# Computed mean nearest-neighbour distance, density of states near the Fermi level and formation energy of crystals that contain nitrogen

This entry records mean nearest-neighbour distance, density of states near the Fermi level and formation energy of 10 crystals that contain nitrogen. The values were calculated with PBE+D4, using CP2K 2026.2.

```
crystal  structure  mean nearest-neighbour distance (Å)  DOS within 0.2 eV of the Fermi level (states/eV per atom)  formation energy (eV/atom)
Ga3AsN2       Imm2                                 2.04                                                       0.05                      -0.287
InBSbN        P3m1                                 1.90                                                       0.13                       0.123
Ga3SbPN       Imm2                                 2.25                                                       0.20                      -0.081
Al3SbPN       Imm2                                 2.21                                                       0.21                      -0.385
GaInSbN       P3m1                                 2.20                                                       0.21                       0.102
AlInSbN       P3m1                                 2.16                                                       0.22                      -0.023
GaInSbN         Pm                                 2.18                                                       0.24                       0.065
Cu2NCl          C2                                 2.05                                                       0.42                       0.244
Cu2BrN       P-4m2                                 2.09                                                       0.53                       0.339
Cu2IN           C2                                 2.05                                                       0.73                       0.302
```

Of the crystals listed, Cu2BrN had the highest formation energy, 0.339 eV/atom, and Al3SbPN the lowest formation energy, -0.385 eV/atom. On the whole, a higher formation energy went with a higher density of states near the Fermi level in this table. Against this tendency, InBSbN had a higher formation energy than AlInSbN (0.123 eV/atom and -0.023 eV/atom) but a lower density of states near the Fermi level (0.13 states/eV per atom and 0.22 states/eV per atom). Of the crystals listed, 3 contain copper. Their mean formation energy was 0.295 eV/atom, that of the others -0.069 eV/atom.